Calculated density, formation energy and volume per atom for crystals that contain germanium

The density, formation energy and volume per atom of 9 crystals that contain germanium follow. They were calculated with SIESTA, using revPBE.

| crystal | density (g/cm³) | formation energy (eV/atom) | volume per atom (Å³) |
|---|---|---|---|
| Ge3N4 (P6_3/m) | 4.93 | 0.09 | 13.2 |
| ZrTi3Si2Ge2 (Pm) | 5.42 | -0.67 | 16.7 |
| Zr3GeO8 (I-42m) | 5.73 | -2.93 | 11.5 |
| Ge3Sn3C2 (R3m) | 5.79 | 0.51 | 21.4 |
| ZrHfGe2O8 (I-4) | 6.88 | -2.45 | 10.9 |
| HfTiSi2Ge2 (P2) | 7.17 | -0.42 | 16.5 |
| HfGeO4 (I4_1/a) | 8.04 | -2.46 | 10.8 |
| Co3PtSi3Ge (Pm) | 8.28 | -0.42 | 13.2 |
| YRe2GeC (Cmcm) | 10.93 | -0.27 | 16.6 |

- There is a positive tendency. Where the volume per atom is larger, the formation energy is mostly higher too.
- An exception: ZrTi3Si2Ge2 has a larger volume per atom than Ge3N4 (16.7 Å³ against 13.2 Å³). Its formation energy is lower all the same (-0.67 eV/atom against 0.09 eV/atom).
- The volume per atom ranges from 10.8 Å³ for HfGeO4 to 21.4 Å³ for Ge3Sn3C2.
- The mean volume per atom is 11.1 Å³ for the 3 crystals that contain oxygen, and 16.3 Å³ for the rest.